Calculations with LDA in FLEUR MaX-R8.1 supplied the net spin moment per atom and degree of spin polarisation near the Fermi level shown for the 10 crystals of two elements in this table. The crystal structures used here had been relaxed beforehand with PBEsol. The column of mean atomic masses is derived from the formulas and is independent of the calculations.

| crystal | structure | mean atomic mass (u) | net moment per atom (μB) | degree of spin polarisation (%) |
|---|---|---|---|---|
| MnTe | zinc blende | 91 | 2.4 | 51.11 |
| MnFe | CsCl type | 55 | 1.4 | 53.80 |
| Co5Ni | P2/m | 59 | 1.4 | 65.82 |
| MnGa | P4/mmm | 62 | 1.2 | 26.95 |
| CoPt2 | I4/mmm | 150 | 0.8 | 36.19 |
| CoCu | P2/m | 61 | 0.7 | 60.15 |
| MnSi | P2_13 | 42 | 0.3 | 12.90 |
| CePt | CsCl type | 168 | 0.3 | 47.72 |
| CoMo3 | Pm-3n | 87 | 0.2 | 15.73 |
| AlCo | WC type | 43 | 0.2 | 4.39 |

At 65.82 %, the degree of spin polarisation near the Fermi level of Co5Ni is the highest listed, whereas that of AlCo, at 4.39 %, is the lowest. There is a broad tendency for the degree of spin polarisation near the Fermi level to follow the net spin moment per atom, so that a larger net spin moment per atom mostly comes with a higher degree of spin polarisation near the Fermi level.

Not every pair follows it, however. For MnTe the net spin moment per atom is 2.4 μB and for CoCu it is 0.7 μB, so MnTe has the larger net spin moment per atom, but its degree of spin polarisation near the Fermi level of 51.11 % is lower than the 60.15 % found for CoCu. Another departure from the trend appears with MnGa and CePt. Although the net spin moment per atom of MnGa is larger (1.2 μB compared with 0.3 μB for CePt), its degree of spin polarisation near the Fermi level (26.95 %) is lower than that of CePt (47.72 %).